The table lists the density of states near the Fermi level and maximum atomic spin moment of 14 point defects in crystals that contain boron. I calculated all values with PBEsol in VASP.

| crystal | crystal structure | defect | DOS within 0.4 eV of the Fermi level (states/eV per atom) | max. spin moment of an atom (μB) |
|---|---|---|---|---|
| MnB2 | P6/mmm | S-doped, cell of 24 atoms | 0.43 | 2.0 |
| FeNiB2 | Amm2 | Pd-doped, cell of 24 atoms | 0.46 | 1.1 |
| Fe2CoNiB4 | Pm | 12.5% Cu | 0.47 | 0.5 |
| AlFe2B2 | Cmmm | 10% N | 0.51 | 1.1 |
| CrFeB4 | P-6m2 | B vacancy (site 1 of 2), cell of 23 atoms | 0.53 | 0.5 |
| CeB6 | Pm-3m | Ce vacancy, cell of 27 atoms | 0.53 | 0.6 |
| W2B | I4/mcm | 6.25% Mn | 0.55 | 1.5 |
| Mn2AlB2 | Cmmm | 25% Mo | 0.59 | 0.6 |
| UWB4 | Cmmm | U-on-W antisite, cell of 24 atoms | 0.81 | 0.3 |
| Fe3NiB2 | Cmcm | Ag-doped, cell of 24 atoms | 0.81 | 1.9 |
| Fe2B | I4/mcm | Co-doped, cell of 24 atoms | 0.87 | 1.8 |
| Fe5SiB2 | I4/mcm | Ga-doped, cell of 32 atoms | 0.91 | 1.9 |
| FeCo2NiB2 | Cm | Al-doped, cell of 36 atoms | 0.98 | 2.0 |
| Co2B | I4/mcm | Cl-doped, cell of 24 atoms | 1.05 | 0.9 |

The density of states near the Fermi level is highest for Cl-doped Co2B (1.05 states/eV per atom) and lowest for S-doped MnB2 (0.43 states/eV per atom). Knowing the density of states near the Fermi level of a crystal in this set says little about its maximum atomic spin moment. For the crystals that contain cobalt, 3 in all, the mean density of states near the Fermi level comes to 0.83 states/eV per atom, against 0.64 states/eV per atom for the remaining ones.